The table below holds calculated values of maximum gap near the Fermi level and substitution energy for 9 point defects in crystals that contain oxygen. All of them come from PBEsol runs in Quantum ESPRESSO.

| crystal | crystal structure | defect | max. gap near the Fermi level (eV) | substitution energy (eV) |
|---|---|---|---|---|
| InAgO2 | R-3m | Mg-doped, cell of 28 atoms | 0.3 | -2.4 |
| KTaO3 | cubic perovskite | Ti-doped, cell of 40 atoms | 2.1 | 2.1 |
| LiNbO2 | P6_3/mmc | Na-doped, cell of 32 atoms | 1.7 | 1.0 |
| AlGaAg2O4 | P-3m1 | Si-doped, cell of 32 atoms | 0.9 | -1.5 |
| BaZrO3 | cubic perovskite | Ca-doped, cell of 35 atoms | 3.2 | 0.7 |
| Li2WSnO6 | R3 | Hg-doped, cell of 40 atoms | 2.5 | 5.3 |
| HfTiNi2O6 | R3 | Cr-doped, cell of 40 atoms | 0.8 | -2.3 |
| MgZnCdO3 | Cm | In-doped, cell of 36 atoms | 0.6 | 0.1 |
| SiO2 | P1 | Ga-doped, cell of 24 atoms | 5.3 | 5.9 |

Ga-doped SiO2 has the highest substitution energy in the table, 5.9 eV, and Mg-doped InAgO2 the lowest, -2.4 eV. Crystals with a higher substitution energy mostly have a larger maximum gap near the Fermi level as well. Compare Ti-doped KTaO3 with Ca-doped BaZrO3: Ti-doped KTaO3 has the higher substitution energy (2.1 eV versus 0.7 eV) but the smaller maximum gap near the Fermi level (2.1 eV versus 3.2 eV). All defects here are neutral. Their energies assume that atoms are exchanged with the pure elements.